# Calculated shear modulus, transverse speed of sound and Poisson's ratio of crystals that contain tantalum

Calculations with MACE at the MACE-MPA-0 level have now been completed for 15 crystals that contain tantalum, and the table gives their shear modulus, transverse speed of sound and Poisson's ratio.

| crystal | structure | shear modulus (GPa) | transverse speed of sound (km/s) | Poisson's ratio |
|---|---|---|---|---|
| Ti2TaNbCu2Ru2 | Pmm2 | 43.8 | 2.131 | 0.38 |
| Ta3Nb3Zn4 | Amm2 | 46.1 | 2.070 | 0.37 |
| Ta2NbW3 | Cmm2 | 85.5 | 2.295 | 0.35 |
| Ta2NbSiC2 | P-3m1 | 63.7 | 2.455 | 0.34 |
| TaVN | Cm | 88.0 | 2.804 | 0.34 |
| Ta2Nb3As5 | C2/m | 48.9 | 2.321 | 0.34 |
| Ta3Nb2VN3 | Cm | 102.0 | 2.980 | 0.33 |
| TiTaC | P-3m1 | 71.4 | 2.681 | 0.33 |
| TaW2Mo3C6 | P3m1 | 164.2 | 3.701 | 0.32 |
| BaTaO3 | cubic perovskite | 72.1 | 2.894 | 0.31 |
| TaRu3 | Cu3Au type | 117.6 | 2.966 | 0.30 |
| TaAu3Te2S2 | Cmm2 | 9.7 | 1.101 | 0.29 |
| TiTaNb2C4 | P2/m | 200.3 | 4.800 | 0.24 |
| Ta3SnTe6 | P6_3/mcm | 21.6 | 1.645 | 0.24 |
| TiTaSi2Ge2 | F222 | 117.9 | 3.883 | 0.22 |

- Ranked by transverse speed of sound, TiTaNb2C4 stands at the top with 4.800 km/s and TaAu3Te2S2 at the bottom with 1.101 km/s.
- In general, the shear modulus is higher where the transverse speed of sound is higher, with some exceptions.
- The trend does not hold for Ta2NbSiC2 and Ta2NbW3. Although Ta2NbSiC2 has the higher transverse speed of sound (2.455 km/s against 2.295 km/s), its shear modulus is lower: 63.7 GPa against 85.5 GPa.
- On average, the transverse speed of sound comes to 3.409 km/s for the 4 crystals that contain carbon, against 2.463 km/s for the rest.